### Work function and density of states near the Fermi level in films that contain silicon

This table holds work function and density of states near the Fermi level of 12 films that contain silicon. Each value is an r2SCAN result from VASP 6.6.1. These calculations used structures already relaxed with PBE.

| crystal | crystal structure | film | work function (eV) | DOS within 0.2 eV of the Fermi level (states/eV per atom) |
|---|---|---|---|---|
| Si5Ge3C2(100) | I-4m2 | 7.1 Å | 4.66 | 0.20 |
| PdSi(001) | P2_13 | 7.3 Å | 4.59 | 0.30 |
| NiSi(001) | P2_13 | 9.0 Å | 4.81 | 0.30 |
| LaIrSi3(100) | I4mm | 6.4 Å | 4.03 | 0.34 |
| CoNiSiGe(010) | Pmc2_1 | 11.8 Å | 4.29 | 0.35 |
| CoNiIrSi6(100) | I4mm | 3.9 Å | 4.66 | 0.38 |
| CoNi2Si6(001) | Immm | 5.7 Å | 5.17 | 0.46 |
| TiVSi4(010) | P2_1/m | 5.3 Å | 4.64 | 0.54 |
| LaIr2Si2(100) | I4/mmm | 6.2 Å | 4.18 | 0.57 |
| TiSi(100) | Cmmm | 10.9 Å | 3.91 | 0.57 |
| NbSiAs(100) | P4/nmm | 5.3 Å | 4.59 | 0.73 |
| CoNiSi2(010) | Pmn2_1 | 5.2 Å | 5.04 | 0.93 |

The work function ranges from 3.91 eV for TiSi(100) to 5.17 eV for CoNi2Si6(001). Here the work function varies without a clear connection to the density of states near the Fermi level. Mean work function: 4.79 eV for the 5 crystals that contain nickel, 4.37 eV for the others.